# The lattice parameter a, band gap and density of states near the Fermi level of crystals with the wurtzite structure from calculation

I ran PBEsol calculations in Quantum ESPRESSO 7.5 for 14 crystals with the wurtzite structure, and the table gives their lattice parameter a, band gap and density of states near the Fermi level. The mean atomic mass in the table is not a result of the calculations. It follows from the formula of each crystal.

```
crystal  a (Å)  mean atomic mass (u)  band gap (eV)  DOS within 0.2 eV of the Fermi level (states/eV per atom)
GePb     4.449                   140            0.0                                                        0.2
ScTe     4.159                    86            0.0                                                        1.7
CrSe     3.936                    65            0.0                                                        0.7
RuAs     3.774                    88            0.0                                                        0.6
GaGe     3.749                    71            0.0                                                        0.4
PtSi     3.544                   112            0.0                                                        0.3
PtS      3.448                   114            0.0                                                        0.7
TaN      3.120                    97            0.0                                                        0.2
WC       3.090                    98            0.0                                                        0.2
PtGe     3.011                   134            0.0                                                        0.4
WP       2.995                   107            0.0                                                        0.7
WAs      2.969                   129            0.0                                                        1.0
VN       2.966                    32            0.0                                                        0.5
MnN      2.911                    34            0.0                                                        0.8
```

Of the crystals in the table, GePb has the largest lattice parameter a, at 4.449 Å, and MnN has the smallest lattice parameter a, at 2.911 Å. In this table, the lattice parameter a and the density of states near the Fermi level show no clear relation. The mean lattice parameter a is 2.999 Å for the 3 crystals that contain nitrogen and 3.557 Å for all other crystals in the table.

I expect the band gaps from PBEsol to be smaller than measured ones, as is usual for this method.